## The mean nearest-neighbour distance, density and band gap of crystals that contain indium from calculation

The table below lists the mean nearest-neighbour distance, density and band gap of 10 crystals that contain indium, all calculated with PBE0 in VASP.

| crystal | structure | mean nearest-neighbour distance (Å) | density (g/cm³) | band gap (eV) |
|---|---|---|---|---|
| Al2InSi3C3N3 | P31m | 1.86 | 4.172 | 4.848 |
| AlIn2Si3C3N3 | P31m | 1.87 | 4.944 | 4.142 |
| InSiCN | P3m1 | 1.89 | 5.609 | 3.417 |
| ScInN2 | P-4m2 | 2.12 | 5.217 | 3.015 |
| InN | wurtzite | 2.16 | 6.916 | 1.372 |
| InN | zinc blende | 2.16 | 6.917 | 1.142 |
| Mg2InCuS4 | I-42m | 2.40 | 3.335 | 3.163 |
| GaInCu2Se4 | I-4 | 2.46 | 5.560 | 1.743 |
| InAs | wurtzite | 2.64 | 5.572 | 1.099 |
| In4GeSb2Se | I-42m | 2.69 | 5.504 | 0.760 |

A larger band gap and a smaller mean nearest-neighbour distance tend to go together in these crystals, even if not every crystal fits the pattern. Look at GaInCu2Se4 and InN (zinc blende) to see that the rule is not strict: GaInCu2Se4 has a larger band gap (1.743 eV against 1.142 eV), but a larger mean nearest-neighbour distance (2.46 Å against 2.16 Å). Al2InSi3C3N3 stands out with the largest band gap in the table (4.848 eV), while the smallest band gap belongs to In4GeSb2Se (0.760 eV). If we separate out the 3 crystals that contain carbon, their band gap averages 4.136 eV, against 1.756 eV for the others.